### Table of surface energy and mean nearest-neighbour distance for films with (001) faces that contain gold

For each of 9 films with (001) faces that contain gold, the surface energy and mean nearest-neighbour distance were calculated with PET-OMAD-S in UPET and entered in the table below.

| crystal | crystal structure | film | surface energy (J/m²) | mean nearest-neighbour distance (Å) |
|---|---|---|---|---|
| BeAu(001) | P2_13 | 11.6 Å | 1.3 | 2.398 |
| Cu2AuSn(001) | Cmcm | 6.6 Å | 0.9 | 2.645 |
| CuAu4(001) | C2/m | 17.5 Å | 1.0 | 2.665 |
| AlAu2(001) | I4/mmm | 8.7 Å | 1.4 | 2.701 |
| AuPt3(001) | C2/c | 4.6 Å | 1.5 | 2.716 |
| AgAu4(001) | Immm | 22.1 Å | 1.2 | 2.823 |
| Au(001) | fcc | 4.1 Å | 1.2 | 2.843 |
| AgAu2Sn(001) | Cmcm | 4.9 Å | 0.6 | 2.888 |
| Hf2Au(001) | I4/mmm | 5.8 Å | 2.6 | 2.896 |

The surface energy ranges from 0.6 J/m² for AgAu2Sn(001) to 2.6 J/m² for Hf2Au(001). Between mean nearest-neighbour distance and surface energy the table reveals no consistent trend. The mean nearest-neighbour distance hardly separates AgAu2Sn(001) (2.888 Å) from Hf2Au(001) (2.896 Å), yet the surface energy does, at 0.6 J/m² and 2.6 J/m².